# Table of computed band gaps for crystals that contain lutetium

Below we give the band gaps for 7 crystals that contain lutetium, as calculated with LDA in FLEUR. All calculations use structures that we first relax with PBEsol. Unlike the other columns, the mean atomic mass is not a calculated result. It follows from the formula alone.

```
crystal     structure  band gap (eV)  mean atomic mass (u)
LuTlTe2          R-3m          0.240                158.64
LuTlSe2          R-3m          0.789                134.32
LuTlS2           R-3m          1.008                110.87
RbLuSe2          R-3m          1.689                104.59
LuFe2     cubic Laves          0.000                 95.55
LuRu2Si2       I4/mmm          0.000                 86.66
LuAlO3           P3m1          2.722                 49.99
```

The mean atomic mass and the band gap show no clear relation in this table. In the series LuTlS2 1.008 eV, LuTlSe2 0.789 eV, LuTlTe2 0.240 eV, one element moves down its group of the periodic table, and the band gap decreases with every step.